## Computed band gap, ionisation energy and surface energy of selected films that contain oxygen

Here we collect calculated band gap, ionisation energy and surface energy for 8 films that contain oxygen. The calculations used PBE and were run in GPAW.

| crystal | crystal structure | film | band gap (eV) | ionisation energy (eV) | surface energy (J/m²) |
|---|---|---|---|---|---|
| MgCu2O3(100) | Pmmn | 8.1 Å | 0.2 | 4.610 | 0.7 |
| Ba2TaBiO6(010) | C2/m | 12.2 Å | 2.5 | 5.191 | 0.6 |
| Mg5ZnO6(10-10) | P31m | 5.0 Å | 2.5 | 5.279 | 1.3 |
| NbNO(110) | I4_1md | 4.2 Å | 1.1 | 5.545 | 1.5 |
| Na2TaNbO6(11-20) | R-3 | 11.1 Å | 2.8 | 6.404 | 0.8 |
| SiO2(100) | P2_1 | 13.1 Å | 1.6 | 6.540 | 1.7 |
| SnO2(001) | Pa-3 | 5.2 Å | 1.0 | 7.290 | 1.3 |
| HfSnO4(010) | Pnc2 | 4.9 Å | 2.2 | 7.615 | 1.7 |

- Compare Ba2TaBiO6(010) and Mg5ZnO6(10-10). Their ionisation energies are almost equal, 5.191 eV and 5.279 eV, while the surface energy is 0.6 J/m² for Ba2TaBiO6(010) and 1.3 J/m² for Mg5ZnO6(10-10).
- Crystals with a higher ionisation energy mostly have a higher surface energy as well, though this is a tendency and not a strict rule.
- Na2TaNbO6(11-20) and Mg5ZnO6(10-10) go against this trend. Na2TaNbO6(11-20) has the higher ionisation energy of the two (6.404 eV against 5.279 eV), yet its surface energy (0.8 J/m²) is lower than that of Mg5ZnO6(10-10) (1.3 J/m²).